Listed here are surface energy and mean nearest-neighbour distance for 13 films that contain ruthenium. They were obtained from calculations with UPET at the PET-OMat-S level.

| crystal | crystal structure | film | surface energy (J/m²) | mean nearest-neighbour distance (Å) |
|---|---|---|---|---|
| MgZrInRu(110) | P4mm | 11.6 Å | 1.3 | 2.78 |
| Al4NiRu(11-20) | R-3m | 6.1 Å | 1.4 | 2.44 |
| CoNiRuSi6(100) | Imm2 | 3.8 Å | 1.4 | 2.31 |
| Al6CoNiRu(11-20) | P3m1 | 6.0 Å | 1.4 | 2.42 |
| Ta2CoRu(110) | P4/mmm | 6.4 Å | 2.1 | 2.62 |
| RuWN(100) | P4/nmm | 4.2 Å | 2.1 | 2.00 |
| PtRu(11-20) | WC type | 8.2 Å | 2.3 | 2.60 |
| Nb8Ru(101) | I4/mmm | 12.3 Å | 2.4 | 2.71 |
| RuB2(100) | Pmmn | 14.3 Å | 2.4 | 1.90 |
| Ni2PtRu3(100) | Pmma | 5.6 Å | 2.4 | 2.54 |
| CoRu3Mo3(11-20) | R3m | 6.7 Å | 2.4 | 2.55 |
| NiRu(110) | P4/mmm | 10.9 Å | 2.5 | 2.52 |
| RuRe(10-10) | P-3m1 | 4.8 Å | 2.7 | 2.62 |

The mean nearest-neighbour distance ranges from 1.90 Å for RuB2(100) to 2.78 Å for MgZrInRu(110). No clear relation between the surface energy and the mean nearest-neighbour distance is apparent in this table.